The following table summarises elastic constant C11, shear modulus and minimum optical phonon frequency for 16 crystals that contain oxygen. The values were computed in UPET 0.3.1 at the PET-OMat-S level.

| crystal | C11 (GPa) | shear modulus (GPa) | min. optical phonon at Γ (cm⁻¹) |
|---|---|---|---|
| Mg3BeO4 (I-42m) | 197.5 | 71 | 279 |
| Al2MoO6 (P-31m) | 418.9 | 159 | 254 |
| MgMnO2 (P3m1) | 159.1 | 37 | 132 |
| AlFe2BiO6 (R3) | 278.9 | 66 | 114 |
| AlRu2BiO6 (R3) | 270.0 | 43 | 99 |
| SrMnFeSbO6 (R3) | 225.0 | 63 | 93 |
| Sr2MnSnO6 (P4/mmm) | 254.5 | 88 | 87 |
| RuBiO3 (R3c) | 267.3 | 54 | 81 |
| SrFeReAsO6 (R3) | 112.3 | 14 | 62 |
| BaSrTa2O6 (P4/mmm) | 342.5 | 74 | 60 |
| MgCd4O5 (I-4m2) | 133.8 | 23 | 51 |
| Hf4In2BO (P-3m1) | 160.6 | 52 | 41 |
| CdCu2O3 (P3m1) | 142.9 | 15 | 39 |
| KSbN2O8 (R-3) | 125.3 | 32 | -41 |
| Li2TaNbO6 (P4/m) | 235.3 | 97 | -197 |
| Ca4Mn2Ga2O11 (P4/mmm) | 293.9 | 66 | -214 |

Of the crystals listed, Al2MoO6 has the highest elastic constant C11, at 418.9 GPa, and SrFeReAsO6 the lowest, at 112.3 GPa. A general tendency is seen: as the shear modulus becomes higher, the elastic constant C11 mostly becomes higher too. One departure from this is found for Mg3BeO4 compared with AlRu2BiO6. The shear modulus is higher for Mg3BeO4 (71 GPa against 43 GPa), but the elastic constant C11 is lower (197.5 GPa against 270.0 GPa). Averaged over the 3 crystals that contain aluminium, the elastic constant C11 is 322.6 GPa. For the remaining crystals the average is 203.8 GPa.

Negative entries in the phonon frequency table stand for imaginary frequencies, which indicate that the structure is not stable in the form given.